Below you'll find the formation energy, band gap and mean nearest-neighbour distance of 7 crystals of space group I-42m. Everything was calculated in VASP 6.6.1 at the r2SCAN level.

```
crystal     formation energy (eV/atom)  band gap (eV)  mean nearest-neighbour distance (Å)
W3P                              -0.10          0.000                               2.4629
ZrZnCu2Se4                       -0.77          1.003                               2.4468
BeCdPb2As4                       -0.09          0.000                               2.4334
MgAl2Se4                         -1.15          2.690                               2.4313
ZnCu2PbS4                        -0.48          0.000                               2.3395
TiCu2HgS4                        -0.72          0.473                               2.3300
NaLaZr2O6                        -3.50          4.226                               2.1822
```

Crystals with a higher formation energy mostly have a smaller band gap.